### Computed lattice parameter a, electronic permittivity, band gap and birefringence of crystals of space group R-3c that contain fluorine

The table lists lattice parameter a, electronic permittivity, band gap and birefringence for 6 crystals of space group R-3c that contain fluorine, calculated at the PBEsol level with VASP 6.6.1.

```
crystal    a (Å)  electronic relative permittivity  band gap (eV)  birefringence, extraordinary less ordinary index
CsSrF3     6.715                               2.3           6.39                                            −0.008
YF3        6.121                               2.0           7.33                                             0.000
ScF3       5.681                               2.3           6.23                                             0.001
InF3       5.345                               2.3           4.14                                             0.017
AlF3       4.945                               2.0           7.78                                             0.000
KBe2BO3F2  4.432                               2.2           6.16                                            −0.092
```

Extremes of band gap: AlF3 at 7.78 eV and InF3 at 4.14 eV. Electronic permittivity and band gap tend to move in opposite directions across the table. Counter to this, the band gap of CsSrF3 (6.39 eV) is larger than that of KBe2BO3F2 (6.16 eV), although CsSrF3 has the higher electronic permittivity (2.3 against 2.2).